The lattice parameter b and Young's modulus given here for 7 crystals of space group Cc that contain phosphorus are results of PBEsol calculations run in the unnamed plane-wave code.

```
crystal	b (Å)	Young's modulus (GPa)
In3AsP2	12.6152	78
GaIn2AsP2	12.3110	91
Ga2InAsP2	12.0097	105
Al3AsP2	11.7462	111
CdPbAsP	8.5885	57
CdSnAsP	8.4831	69
ZnSnAsP	8.1055	93
```

The Young's modulus and the lattice parameter b appear unrelated across these crystals. The highest Young's modulus in the table belongs to Al3AsP2, at 111 GPa, and the lowest to CdPbAsP, at 57 GPa.